## Table of density of states near the Fermi level, work function, mean nearest-neighbour distance and surface energy for films with (100) faces

For 14 films with (100) faces, the density of states near the Fermi level, work function, mean nearest-neighbour distance and surface energy were calculated with PBE, using GPAW. The results are given in the table below.

```
crystal       crystal structure    film  DOS within 0.2 eV of the Fermi level (states/eV per atom)  work function (eV)  mean nearest-neighbour distance (Å)  surface energy (J/m²)
Hf4InAg(100)               C2/m  17.5 Å                                                      1.109                 3.9                                 3.00                    2.6
NbV(100)                   Cmmm   4.8 Å                                                      1.057                 3.6                                 2.56                    2.2
Nb3Ga2(100)              P4/mbm   6.9 Å                                                      0.910                 4.2                                 2.64                    2.4
NbVAsP(100)                Imm2   6.6 Å                                                      0.881                 4.6                                 2.42                    2.2
IrO2(100)                rutile   6.8 Å                                                      0.830                 6.2                                 1.96                    1.9
WGe2(100)                I4/mmm   6.7 Å                                                      0.757                 4.8                                 2.65                    1.9
VAl3(100)                I4/mmm   5.7 Å                                                      0.699                 4.4                                 2.66                    1.9
Re2SiGe(100)               P2_1  14.6 Å                                                      0.694                 4.5                                 2.47                    1.9
PdIrGe(100)              P4/nmm   7.8 Å                                                      0.692                 4.9                                 2.48                    1.4
Co2SiGe(100)               C2/m  11.6 Å                                                      0.678                 4.5                                 2.32                    1.7
FeCoB2(100)              Pmn2_1   6.0 Å                                                      0.647                 5.0                                 1.93                    3.0
AlGa(100)                  Aem2   4.6 Å                                                      0.493                 4.4                                 2.54                    0.7
Li3In(100)               I4/mmm   8.4 Å                                                      0.445                 3.4                                 2.87                    0.6
TiVO4(100)                I-4m2   7.5 Å                                                      0.351                 4.7                                 1.84                    0.4
```

The surface energy ranges from 0.4 J/m² for TiVO4(100) to 3.0 J/m² for FeCoB2(100). In most cases, the crystals with a higher density of states near the Fermi level are also those with a higher surface energy. An exception is found in IrO2(100) and FeCoB2(100): although the density of states near the Fermi level of IrO2(100) is higher (0.830 states/eV per atom against 0.647 states/eV per atom), its surface energy is lower than that of FeCoB2(100) (1.9 J/m² against 3.0 J/m²).